Computed lattice parameter c, density, volume per atom and band gap for a set of crystals of space group I-42d

Calculated values of the lattice parameter c, density, volume per atom and band gap are presented for 11 crystals of space group I-42d. The calculations were carried out with VASP 6.6.1 at the mBEEF level.

```json
[
  {"crystal": "ZnGeSb2", "c (Å)": 12.106, "density (g/cm³)": 5.554, "volume per atom (Å³)": 28.5, "band gap (eV)": 0.000},
  {"crystal": "Ga2GeS", "c (Å)": 11.385, "density (g/cm³)": 4.556, "volume per atom (Å³)": 22.2, "band gap (eV)": 1.068},
  {"crystal": "GaAlAs2", "c (Å)": 11.330, "density (g/cm³)": 4.465, "volume per atom (Å³)": 22.9, "band gap (eV)": 1.746},
  {"crystal": "MgZnS2", "c (Å)": 11.014, "density (g/cm³)": 2.986, "volume per atom (Å³)": 21.4, "band gap (eV)": 3.688},
  {"crystal": "CdSiAs2", "c (Å)": 10.965, "density (g/cm³)": 5.037, "volume per atom (Å³)": 23.9, "band gap (eV)": 1.173},
  {"crystal": "ZnSiAs2", "c (Å)": 10.902, "density (g/cm³)": 4.691, "volume per atom (Å³)": 21.5, "band gap (eV)": 1.641},
  {"crystal": "GaAlP2", "c (Å)": 10.894, "density (g/cm³)": 3.224, "volume per atom (Å³)": 20.4, "band gap (eV)": 2.151},
  {"crystal": "AgGaS2", "c (Å)": 10.588, "density (g/cm³)": 4.596, "volume per atom (Å³)": 21.8, "band gap (eV)": 1.650},
  {"crystal": "ZnSiP2", "c (Å)": 10.474, "density (g/cm³)": 3.420, "volume per atom (Å³)": 18.9, "band gap (eV)": 1.872},
  {"crystal": "AlCuS2", "c (Å)": 10.420, "density (g/cm³)": 3.473, "volume per atom (Å³)": 18.5, "band gap (eV)": 2.525},
  {"crystal": "SiSnAs2", "c (Å)": 8.547, "density (g/cm³)": 5.069, "volume per atom (Å³)": 24.3, "band gap (eV)": 0.000}
]
```

On the whole, the data show an inverse tendency, with a lower density mostly found alongside a larger band gap. One exception is ZnSiAs2 relative to Ga2GeS. The band gap is 1.641 eV for ZnSiAs2 and 1.068 eV for Ga2GeS, but the density of ZnSiAs2, 4.691 g/cm³, is higher than the 4.556 g/cm³ of Ga2GeS.